# Table of density of states near the Fermi level and volume per atom: crystals that contain barium

We calculated the density of states near the Fermi level and volume per atom of 8 crystals that contain barium with PBEsol in VASP and give the results in the table.

| crystal | DOS within 0.2 eV of the Fermi level (states/eV per atom) | volume per atom (Å³) |
|---|---|---|
| Ba3N (P6_3/mcm) | 0.767 | 42.4 |
| BaSbPO2 (P4/mmm) | 0.467 | 18.2 |
| Ba3P (P6_3/mcm) | 1.186 | 53.9 |
| BaLi4La (F-43m) | 1.127 | 28.6 |
| BaZrN2 (R-3m) | 0.176 | 15.5 |
| Ba2VAsN4 (P4mm) | 0.180 | 15.5 |
| BaInP (P6_3/mmc) | 0.478 | 28.5 |
| BaAl2PbO6 (P4/mmm) | 0.547 | 11.2 |

The highest density of states near the Fermi level in the set belongs to Ba3P at 1.186 states/eV per atom, the lowest to BaZrN2 at 0.176 states/eV per atom. In most cases a crystal whose density of states near the Fermi level is higher than another's also has a volume per atom that is larger. BaAl2PbO6 and BaSbPO2 go the other way. Although the density of states near the Fermi level of BaAl2PbO6 is higher (0.547 states/eV per atom versus 0.467 states/eV per atom), its volume per atom of 11.2 Å³ is smaller than the 18.2 Å³ found for BaSbPO2. The mean density of states near the Fermi level is 0.374 states/eV per atom for the 3 crystals that contain nitrogen and 0.761 states/eV per atom for those that do not.